**Computed effective electron mass, band gap, mean nearest-neighbour distance and density across crystals of four elements**

The table lists the effective electron mass, band gap, mean nearest-neighbour distance and density of 13 crystals of four elements, calculated with r2SCAN in VASP.

\begin{tabular}{lrrrrr}
\hline
crystal & structure & electron mass (mₑ) & band gap (eV) & mean nearest-neighbour distance (Å) & density (g/cm³) \\
\hline
Hf3Si6Ge3N16 & P1 & 0.48 & 3.448 & 1.7680 & 5.53 \\
LiHf2AlO6 & P4/mmm & 0.33 & 0.361 & 2.1416 & 6.32 \\
Y2Sc2GaN5 & R3m & 0.32 & 0.797 & 2.2836 & 5.50 \\
Mg4ZnSe2S3 & Imm2 & 0.24 & 3.146 & 2.4347 & 2.97 \\
LuAl2BiO6 & P4/mmm & 0.42 & 3.410 & 2.0043 & 8.70 \\
La3YZr4O14 & R-3m & 0.90 & 4.230 & 2.1510 & 5.87 \\
Sc2AlGaS6 & Cm & 0.43 & 0.983 & 2.3815 & 3.10 \\
ZrHfSn2O8 & P422 & 0.48 & 3.637 & 2.0326 & 7.86 \\
CaTi2PbO6 & Amm2 & 0.81 & 2.741 & 1.9896 & 6.04 \\
GaInCdS4 & Ama2 & 0.23 & 1.683 & 2.3331 & 4.07 \\
BaMgSn2O6 & P4/mmm & 0.22 & 2.063 & 2.1910 & 6.15 \\
Al2In2SbAs3 & Pm & 0.07 & 0.826 & 2.5254 & 4.82 \\
MgCdSn2O6 & R3 & 0.26 & 2.428 & 2.0684 & 6.44 \\
\hline
\end{tabular}

Crystals with a larger mean nearest-neighbour distance tend to have a lower density. The tendency does not hold for LiHf2AlO6 and Hf3Si6Ge3N16. Although LiHf2AlO6 has a larger mean nearest-neighbour distance, 2.1416 Å compared with 1.7680 Å, its density of 6.32 g/cm³ is higher than the 5.53 g/cm³ of Hf3Si6Ge3N16. MgCdSn2O6 and CaTi2PbO6 likewise run against the tendency. With 2.0684 Å, MgCdSn2O6 has a larger mean nearest-neighbour distance than CaTi2PbO6, which has 1.9896 Å. Nevertheless, the density of MgCdSn2O6 is higher: 6.44 g/cm³ versus 6.04 g/cm³. LuAl2BiO6 and CaTi2PbO6 have nearly the same mean nearest-neighbour distance, 2.0043 Å and 1.9896 Å, but their density differs clearly, 8.70 g/cm³ against 6.04 g/cm³. Across the table, the mean nearest-neighbour distance spans from 1.7680 Å for Hf3Si6Ge3N16 up to 2.5254 Å for Al2In2SbAs3.